Calculated maximum atomic spin moment and Fermi velocity for crystals of three elements

Calculated values of maximum atomic spin moment and Fermi velocity are given for 11 crystals of three elements. The calculations used WC in SIESTA. Each structure had first been relaxed with PBEsol. Unlike the other columns, the mean atomic mass comes from the formula alone.

| crystal | structure | max. spin moment of an atom (μB) | mean Fermi velocity (×10⁵ m/s) | mean atomic mass (u) |
|---|---|---|---|---|
| Co2RhW | P4/mmm | 0.2 | 2.7 | 101.2 |
| Ni2CuRu | R3m | 0.4 | 2.6 | 70.5 |
| NiCu2Ru | P4/mmm | 0.7 | 2.1 | 71.7 |
| Ni2PdPt | C2/m | 0.8 | 2.6 | 104.7 |
| Co2AgPd | P2/m | 1.8 | 2.8 | 83.0 |
| CoNiPd2 | Pmm2 | 2.0 | 3.0 | 82.6 |
| MnFe2Co | P4/mmm | 2.3 | 2.1 | 56.4 |
| FeCo2Ni | I-4m2 | 2.6 | 3.2 | 58.1 |
| CrNiSe2 | P-3m1 | 2.8 | 3.3 | 67.2 |
| MnGaNi2 | I4/mmm | 3.3 | 4.6 | 60.5 |
| MnCu2Sb | Heusler | 3.7 | 4.5 | 75.9 |

The largest maximum atomic spin moment belongs to MnCu2Sb and the smallest maximum atomic spin moment to Co2RhW. Where the Fermi velocity is higher, the maximum atomic spin moment is mostly larger too. Compare Co2RhW with MnFe2Co: the Fermi velocity is 2.7 ×10⁵ m/s against 2.1 ×10⁵ m/s, so higher for Co2RhW, while the maximum atomic spin moment of Co2RhW is smaller, 0.2 μB against 2.3 μB.